The elastic constant C12, lattice parameter a, maximum zone-centre phonon frequency without LO shift and Young's modulus of crystals of space group Pm-3 that contain tungsten

Here we collect the elastic constant C12, lattice parameter a, maximum zone-centre phonon frequency without LO shift and Young's modulus of 6 crystals of space group Pm-3 that contain tungsten. Every value was calculated with PET-OMat-S, using UPET 0.3.1.

| crystal | C12 (GPa) | a (Å) | max. phonon at Γ, no LO shift (cm⁻¹) | Young's modulus (GPa) |
|---|---|---|---|---|
| ZnNiW6 | 151.30 | 4.9675 | 245 | 231 |
| CoPtW6 | 170.89 | 4.9875 | 253 | 260 |
| CuPtW6 | 149.12 | 5.0013 | 246 | 238 |
| AlGaW6 | 141.31 | 5.0034 | 340 | 301 |
| AlPtW6 | 143.57 | 5.0261 | 326 | 284 |
| AgPtW6 | 145.23 | 5.0579 | 227 | 142 |

Looking down the Young's modulus column, the largest value belongs to AlGaW6 (301 GPa) and the smallest to AgPtW6 (142 GPa). The order by Young's modulus repeats the order by maximum zone-centre phonon frequency without LO shift exactly, with no crystal out of place.